Listed below are the density and bulk modulus of 9 crystals of three elements, as obtained from calculations at the PET-OMAD-S level with UPET 0.3.1. The mean atomic mass requires no calculation of the kind reported here, since it is fixed by the chemical formula.

| crystal | structure | density (g/cm³) | mean atomic mass (u) | bulk modulus (GPa) |
|---|---|---|---|---|
| LuTlCu2 | Heusler | 12.1 | 127 | 89.7 |
| MgPb2Se3 | P-3m1 | 7.3 | 113 | 50.3 |
| RbLaSe2 | R-3m | 4.8 | 96 | 34.0 |
| Ta3Nb5N8 | Imm2 | 11.1 | 70 | 301.7 |
| Al2AgPd | Heusler | 7.5 | 67 | 127.6 |
| Sc5GaAs6 | P4/mmm | 5.2 | 62 | 83.7 |
| Ca4Sb2O | I4/mmm | 4.0 | 60 | 51.0 |
| NaBe2Ge2 | P4/nmm | 4.1 | 37 | 67.6 |
| KNaH2 | P4/mmm | 1.5 | 16 | 16.4 |

On the whole, a higher density is accompanied by a higher bulk modulus. One departure from the trend concerns MgPb2Se3 and NaBe2Ge2. With 7.3 g/cm³ against 4.1 g/cm³, MgPb2Se3 has the higher density, but its bulk modulus (50.3 GPa) is lower than that of NaBe2Ge2 (67.6 GPa). Among the crystals in the table, Ta3Nb5N8 has the highest bulk modulus, at 301.7 GPa, and KNaH2 has the lowest bulk modulus, at 16.4 GPa.